Listed below are 7 crystals of space group I4/mmm together with their formation energy and mean nearest-neighbour distance. These values were obtained from calculations with optPBE-vdW performed in VASP. Unlike the other columns, the mean atomic mass was derived from the formula of each crystal rather than calculated.

```
crystal  mean atomic mass (u)  formation energy (eV/atom)  mean nearest-neighbour distance (Å)
BaO2                       56                      −2.176                                1.916
NbF4                       34                      −3.103                                1.959
Mn2Al                      46                      −0.280                                2.423
VGe2                       65                      −0.057                                2.667
TiPd2                      87                      −0.627                                2.695
MoGe2                      80                      −0.064                                2.699
TiAu2                     147                      −0.447                                2.836
```

The mean nearest-neighbour distance was largest for TiAu2, at 2.836 Å, and smallest for BaO2, at 1.916 Å. Crystals with a larger mean nearest-neighbour distance generally also had a higher mean atomic mass. This did not hold for NbF4 and BaO2. The mean nearest-neighbour distance of NbF4, 1.959 Å, exceeded that of BaO2, 1.916 Å, but the mean atomic mass of NbF4 was lower, at 34 u against 56 u.